### On the band gap, mean nearest-neighbour distance and elastic constant C33 of crystals that contain aluminium

This section turns to 8 crystals that contain aluminium, whose band gap, mean nearest-neighbour distance and elastic constant C33 were computed with SG4 as implemented in VASP and are listed in the table that follows.

| crystal | structure | band gap (eV) | mean nearest-neighbour distance (Å) | C33 (GPa) |
|---|---|---|---|---|
| Sc2AlGa | P4/mmm | 0.000 | 2.888 | 98 |
| Al2CoRu | P4/mmm | 0.000 | 2.506 | 343 |
| AlTlAsP | R3m | 0.208 | 2.436 | 118 |
| Al4GaSb2As3 | I-4m2 | 0.576 | 2.518 | 91 |
| AlAgTe2 | P-4m2 | 0.610 | 2.667 | 66 |
| Al4GaAs3N2 | I-4m2 | 0.972 | 2.210 | 138 |
| Al4GaAs3P2 | I-4m2 | 1.264 | 2.409 | 116 |
| AlO | I4/mmm | 2.572 | 1.921 | 206 |

The highest elastic constant C33 in the table is found for Al2CoRu, namely 343 GPa, and the lowest for AlAgTe2, namely 66 GPa. Looking across the table, the elastic constant C33 is mostly lower where the mean nearest-neighbour distance is larger, even if this does not hold for every pair of crystals.

Al2CoRu runs against this tendency: its mean nearest-neighbour distance of 2.506 Å is larger than that of Al4GaAs3N2 (2.210 Å), yet its elastic constant C33, 343 GPa, is higher than the 138 GPa found for Al4GaAs3N2. A close match in mean nearest-neighbour distance does not guarantee a similar elastic constant C33: Al2CoRu and Al4GaSb2As3, with 2.506 Å and 2.518 Å, have an elastic constant C33 of 343 GPa and 91 GPa respectively.

The calculations do not indicate whether every crystal listed here can be made, and some of them are so far known only on paper.